**Table of band gap and mean nearest-neighbour distance for sheets that contain hafnium**

The 13 sheets that contain hafnium in the table are listed with their band gap and mean nearest-neighbour distance. These were obtained from calculations with LDA in Quantum ESPRESSO.

```
crystal                   form  band gap (eV)  mean nearest-neighbour distance (Å)
HfTe2             single layer          0.000                                2.840
HfSe2             single layer          0.412                                2.641
Hf2Se3S           single layer          0.368                                2.588
HfSnSe2S2         single layer          0.000                                2.578
Hf4Se5S3          single layer          0.466                                2.563
ZrHfSe10          single layer          0.000                                2.533
HfS2        parallel, S over S          0.896                                2.505
Hf2ReSe3S3        single layer          0.000                                2.442
ZrHfI2N2          single layer          0.734                                2.427
ZrHfBr2N2         single layer          1.792                                2.353
ZrHfS6            single layer          0.843                                2.324
ZrHfN2Cl2         single layer          2.117                                2.299
HfO2                  3 layers          4.726                                2.078
```

In most cases, a crystal whose mean nearest-neighbour distance is larger has a smaller band gap. Compare HfSe2 with ZrHfSe10: the mean nearest-neighbour distance is 2.641 Å and 2.533 Å, so HfSe2 has the larger mean nearest-neighbour distance. The band gap of HfSe2 (0.412 eV) is nevertheless larger than that of ZrHfSe10 (0.000 eV). The 6 crystals that contain selenium have a mean band gap of 0.208 eV. The others have a mean of 1.587 eV.